The table lists the degree of spin polarisation near the Fermi level and lattice parameter a of 7 crystals with the Heusler structure that contain germanium. All values were calculated with r2SCAN in the unnamed code.

| crystal | degree of spin polarisation (%) | a (Å) |
|---|---|---|
| MnPd2Ge | 3.13 | 6.1864 |
| VRuGe2 | 17.47 | 6.1047 |
| MnRh2Ge | 70.93 | 6.0367 |
| MnCo2Ge | 80.11 | 5.6855 |
| MnRu2Ge | 89.58 | 5.9670 |
| CrCo2Ge | 95.48 | 5.6878 |
| TiCo2Ge | 99.91 | 5.8038 |

Of all entries, MnPd2Ge shows the largest lattice parameter a, 6.1864 Å. At the other end is MnCo2Ge, with 5.6855 Å. In most cases, where the lattice parameter a is larger, the degree of spin polarisation near the Fermi level is lower. TiCo2Ge goes against this. Its lattice parameter a is larger than that of MnCo2Ge (5.8038 Å against 5.6855 Å). Yet its degree of spin polarisation near the Fermi level is higher (99.91 % against 80.11 %). Mean lattice parameter a: 5.7257 Å for the 3 crystals that contain cobalt, 6.0737 Å for the others.